We used VASP with r2SCAN to calculate the density and volume per atom of 16 crystals of space group Immm. The table shows what came out. Unlike the other columns, the mean atomic mass is taken from the formula and not from the calculations.

```
crystal     density (g/cm³)  mean atomic mass (u)  volume per atom (Å³)
SrCa2Te3                4.4                 91.76                 34.35
Pb3TeSe2                8.0                151.19                 31.30
Ge2SnTe3                6.3                107.80                 28.47
BiSbSe3                 6.8                113.53                 27.66
ZnCd2Br4F2              4.3                 71.98                 27.60
CsO                     4.7                 74.45                 26.43
Ge3Se2S                 5.3                 67.98                 21.30
Al2Os                   8.8                 81.40                 15.37
OsP2                    9.2                 84.06                 15.16
Sr3Ni2O5                5.6                 46.02                 13.65
Co2Ni3Si10              5.0                 38.32                 12.66
Zr3CN2                  7.0                 52.28                 12.41
Hf2GeSnO8               8.1                 56.36                 11.58
ZrW2C3                 12.3                 82.49                 11.13
ZrTi3O8                 4.5                 30.23                 11.05
ZrSi2O6                 4.2                 27.04                 10.60
```

SrCa2Te3 comes out with the largest volume per atom in the table, 34.35 Å³, while ZrSi2O6 has the smallest, 10.60 Å³. When we compare the mean atomic mass with the volume per atom, we see that a higher mean atomic mass usually comes with a larger volume per atom.

This does not hold for OsP2 and ZnCd2Br4F2, though: the mean atomic mass of OsP2 is higher (84.06 u compared with 71.98 u), yet its volume per atom is smaller than that of ZnCd2Br4F2 (15.16 Å³ compared with 27.60 Å³). For the 3 crystals in the table that contain tellurium, the mean volume per atom comes to 31.37 Å³. For all the others it is 16.66 Å³.